Band gaps of crystals of space group P6_3mc

Below are the band gaps of 8 crystals of space group P6_3mc. They were calculated with PBEsol. The program was GPAW. Before these calculations, the structures were relaxed with another method. That method was PBE. The column for mean atomic mass needs no calculation. It is taken from the chemical formula.

```
crystal   mean atomic mass (u)  band gap (eV)
GaPb3PO7                  69.5          2.467
SrIn2SbP                  94.0          0.178
HfSi2C3                   45.1          0.892
ScAuGe                   104.9          0.000
TiSi2C3                   23.3          1.088
Ge3Pb                    106.3          0.000
ZrSi2C3                   30.6          0.584
HgS                      116.3          0.000
```

Crystals with a larger band gap mostly have a lower mean atomic mass. GaPb3PO7 and ZrSi2C3 form an exception. GaPb3PO7 has the larger band gap of the two, with 2.467 eV against 0.584 eV. Its mean atomic mass, however, is higher, with 69.5 u against 30.6 u. In the series TiSi2C3 1.088 eV, ZrSi2C3 0.584 eV, HfSi2C3 0.892 eV, one element is replaced by the next one down its group. The band gap shows no steady trend along the series.